For 16 titanium vacancies in crystals that contain oxygen, the table gives the defect formation energy, maximum gap near the Fermi level and maximum atomic spin moment as calculated with PBE in VASP 6.6.1.

```
crystal       crystal structure                                      defect  defect formation energy (eV)  max. gap near the Fermi level (eV)  max. spin moment of an atom (μB)
TiSiO4                    F-43m                Ti vacancy, cell of 23 atoms                         16.67                               2.658                              0.67
Li4TiO4                    Cmcm                Ti vacancy, cell of 35 atoms                         15.30                               3.491                              0.69
HfTiO4                   Pmn2_1                Ti vacancy, cell of 23 atoms                         15.26                               2.238                              0.70
HfTi3O8                   P-4m2  Ti vacancy (site 2 of 2), cell of 47 atoms                         15.09                               1.976                              0.61
SrTiO3                     Amm2                Ti vacancy, cell of 29 atoms                         14.70                               2.095                              0.55
Sr3Ti2O7                 I4/mmm                Ti vacancy, cell of 23 atoms                         14.56                               1.533                              0.62
BaSr2Ti2SnO9               P3m1  Ti vacancy (site 2 of 2), cell of 29 atoms                         14.43                               2.065                              0.55
Ba2TiPbO6                  P4mm                Ti vacancy, cell of 39 atoms                         14.38                               1.405                              0.76
ZrHfTi2O8                 I-4m2  Ti vacancy (site 2 of 2), cell of 35 atoms                         14.34                               2.123                              0.61
BaSrTi2O6                   R3m  Ti vacancy (site 1 of 2), cell of 29 atoms                         14.27                               1.792                              0.74
KLaTi2O6                   Amm2                Ti vacancy, cell of 29 atoms                         14.21                               1.790                              0.62
Mg2TiSiO6                    R3                Ti vacancy, cell of 39 atoms                         13.91                               2.406                              0.50
BaTiO3                     Amm2                Ti vacancy, cell of 29 atoms                         13.80                               2.490                              0.40
TiZn2O4                  P4_122                Ti vacancy, cell of 27 atoms                         13.18                               1.956                              0.58
TiO2                      Fd-3m                Ti vacancy, cell of 23 atoms                          8.02                               2.829                              0.68
NaTiSi2O6                  C2/c                Ti vacancy, cell of 39 atoms                          3.04                               2.337                              0.00
```

The maximum atomic spin moment says little about the maximum gap near the Fermi level in this set of crystals. With 0.69 μB and 0.70 μB, the Ti vacancy in Li4TiO4 and the Ti vacancy in HfTiO4 are close in maximum atomic spin moment, while their maximum gap near the Fermi level is clearly apart (3.491 eV and 2.238 eV). At 3.491 eV, the maximum gap near the Fermi level of the Ti vacancy in Li4TiO4 is the largest in the table. At 1.405 eV, that of the Ti vacancy in Ba2TiPbO6 is the smallest. All defects are neutral. Their energies refer to atoms exchanged with the pure elements.